This table holds 12 crystals of space group I-4m2. Each row gives the minimum optical phonon frequency, formation energy and maximum zone-centre phonon frequency without LO shift, calculated with SevenNet-0 in SevenNet 0.13.0.

| crystal | min. optical phonon at Γ (cm⁻¹) | formation energy (eV/atom) | max. phonon at Γ, no LO shift (cm⁻¹) |
|---|---|---|---|
| ScGeSbSe4 | -91.37 | -0.65 | 159.64 |
| GaIn2P3 | 65.96 | -0.27 | 324.40 |
| Al3SbAs2 | 76.52 | -0.38 | 326.25 |
| Si4Ge5Sn | 46.65 | 0.01 | 337.87 |
| Zn4CuO5 | 71.82 | -1.25 | 504.99 |
| HfNiPtSi2 | 73.94 | -0.77 | 565.91 |
| ErNbO4 | -152.00 | -3.06 | 676.99 |
| Mg4SbI2N | -305.34 | -0.50 | 698.75 |
| HfSiO4 | -130.80 | -2.91 | 757.45 |
| YTaSiGeO8 | 106.33 | -2.65 | 871.90 |
| LaTaSi2O8 | 105.61 | -2.87 | 1016.11 |
| ZrSi2GeO8 | -113.06 | -2.46 | 1022.21 |

Si4Ge5Sn has the highest formation energy in the table, at 0.01 eV/atom. ErNbO4 has the lowest, at -3.06 eV/atom. The formation energy and the maximum zone-centre phonon frequency without LO shift tend to move in opposite directions. A higher formation energy usually goes with a lower maximum zone-centre phonon frequency without LO shift. An exception is ZrSi2GeO8 against ErNbO4. Its formation energy is higher (-2.46 eV/atom against -3.06 eV/atom), yet its maximum zone-centre phonon frequency without LO shift is higher (1022.21 cm⁻¹ against 676.99 cm⁻¹). Si4Ge5Sn and ScGeSbSe4 also break the trend. Si4Ge5Sn has the higher formation energy, 0.01 eV/atom against -0.65 eV/atom. Yet its maximum zone-centre phonon frequency without LO shift is higher than that of ScGeSbSe4, 337.87 cm⁻¹ against 159.64 cm⁻¹. The mean formation energy is -2.53 eV/atom for the 6 crystals that contain oxygen and -0.43 eV/atom for all others.

In this table, a negative frequency marks an imaginary phonon mode. Such a mode means the structure is not stable in this form.